Crystals of space group P3m1: bulk modulus, volume per atom and shear modulus

Below are 9 crystals of space group P3m1. For each, bulk modulus, volume per atom and shear modulus were computed with PET-OMat-S+D3(BJ) in UPET.

```
crystal,bulk modulus (GPa),volume per atom (Å³),shear modulus (GPa)
YScAlN3,199.13,11.238,119
YScGaN3,183.47,11.681,75
YScInN3,176.32,12.739,101
ZnBeTeSe,62.07,22.189,32
Mo4Te2Se3S3,55.06,19.841,33
Mo4Te3Se5,50.10,21.279,35
Hf3SeS5,41.92,21.965,29
ZrWMoO8,33.75,16.910,12
Al5Ga3Te2Se3S3,30.62,24.616,19
```

Sort the rows by volume per atom, and the bulk modulus mostly falls. Exceptions exist. Take ZnBeTeSe: its volume per atom, 22.189 Å³, is larger than that of ZrWMoO8, 16.910 Å³. Yet its bulk modulus, 62.07 GPa, is higher than that of ZrWMoO8, 33.75 GPa.

Going down a group gives YScAlN3 11.238 Å³, YScGaN3 11.681 Å³, YScInN3 12.739 Å³. The volume per atom goes up every time. Of the crystals, 3 contain yttrium. Their mean volume per atom is 11.886 Å³, against 21.133 Å³ for the others. At the top for volume per atom stands Al5Ga3Te2Se3S3, with 24.616 Å³. At the bottom stands YScAlN3, with 11.238 Å³.